The table below lists the formation energy, Young's modulus and Poisson's ratio of 8 crystals that contain bismuth, all calculated with PET-OMat-S in UPET.

| crystal | formation energy (eV/atom) | Young's modulus (GPa) | Poisson's ratio |
|---|---|---|---|
| Cs5Sr2Bi3 (I4/mmm) | −0.513 | 17.35 | 0.26 |
| Sr3Ca5In2Bi2 (Fmm2) | −0.518 | 31.52 | 0.29 |
| Ga4Bi2AsP (Cm) | −0.076 | 60.96 | 0.27 |
| Nb3Bi (Pm-3n) | 0.056 | 103.42 | 0.38 |
| LiTl2Bi3Se6 (C2/m) | −0.518 | 41.09 | 0.30 |
| GaBi3Br3 (Pm-3m) | −0.224 | 17.98 | 0.42 |
| BaCaLi2Bi2 (P-3m1) | −0.814 | 54.57 | 0.18 |
| Ba2SrCaLi4Bi4 (C2/m) | −0.809 | 50.98 | 0.20 |

Among the entries, Nb3Bi has the highest formation energy at 0.056 eV/atom, while BaCaLi2Bi2 has the lowest, at −0.814 eV/atom. The Poisson's ratio and the formation energy tend to rise together: where the Poisson's ratio is higher, the formation energy is mostly higher too. The tendency does not hold for every pair. LiTl2Bi3Se6 has the higher Poisson's ratio (0.30 against 0.27 for Ga4Bi2AsP), yet its formation energy of −0.518 eV/atom is lower than that of Ga4Bi2AsP, at −0.076 eV/atom. Averaged over the 3 entries that contain calcium, the formation energy is −0.714 eV/atom, compared with −0.255 eV/atom for the rest.